# Calculated density of states near the Fermi level and volume per atom of crystals of four elements

The following table gives the calculated density of states near the Fermi level and volume per atom of 8 crystals of four elements. The calculations were carried out with PBE+D4 in CP2K.

| crystal | structure | DOS within 0.2 eV of the Fermi level (states/eV per atom) | volume per atom (Å³) |
|---|---|---|---|
| Al2Ga2AsN3 | P3m1 | 0.17 | 13.2 |
| Ga3SbPN | Imm2 | 0.20 | 19.4 |
| LiGaSeS | P3m1 | 0.19 | 21.1 |
| AlInSbN | P3m1 | 0.22 | 21.6 |
| CaCuTeO | Pmmm | 0.40 | 22.5 |
| InBiTeO | P4/nmm | 0.43 | 24.1 |
| In3SbPN | Imm2 | 0.24 | 24.8 |
| CaAlAgAs2 | Pmmm | 0.34 | 26.5 |

The values of the density of states near the Fermi level extend from 0.17 states/eV per atom, obtained for Al2Ga2AsN3, up to 0.43 states/eV per atom, obtained for InBiTeO. A tendency is seen for the density of states near the Fermi level to increase with the volume per atom: crystals with a larger volume per atom mostly show a higher density of states near the Fermi level. The tendency does not hold for In3SbPN and CaCuTeO. Here In3SbPN has the larger volume per atom (24.8 Å³, against 22.5 Å³ for CaCuTeO), but its density of states near the Fermi level, 0.24 states/eV per atom, is lower than the 0.40 states/eV per atom found for CaCuTeO. When the 3 crystals that contain gallium are taken separately, their densities of states near the Fermi level average 0.19 states/eV per atom. The other crystals average 0.33 states/eV per atom.